Here we give the c-axis product of resistivity and mean free path and density for 12 crystals of space group P4/mmm. These are calculated values, obtained with PBEsol in VASP 6.6.1.

```
crystal    c-axis product of resistivity and mean free path (×10⁻¹⁶ Ω m²)  density (g/cm³)
NiW                                                                 11.05            15.53
NiIr                                                                 5.27            16.95
AgIr                                                                 7.89            16.27
TaMo5                                                                7.62            11.65
Co2PtSi3                                                            10.99             9.44
TaMo                                                                10.83            14.02
Al3Ni2Pt                                                             9.96             8.63
AlAg                                                                 8.32             6.92
TaWSi2Ge2                                                           43.56            10.74
FeCo2Ni                                                              6.34             9.12
MgNbPt2                                                             12.41            13.50
Pt2WMo                                                               9.43            18.52
```

At the two ends of the density range stand Pt2WMo, at the top with 18.52 g/cm³, and AlAg, at the bottom with 6.92 g/cm³. Across the table, the density does not follow the c-axis product of resistivity and mean free path in any obvious way. NiW and Co2PtSi3 have nearly the same c-axis product of resistivity and mean free path (11.05 ×10⁻¹⁶ Ω m² and 10.99 ×10⁻¹⁶ Ω m²), but their density differs clearly: 15.53 g/cm³ against 9.44 g/cm³.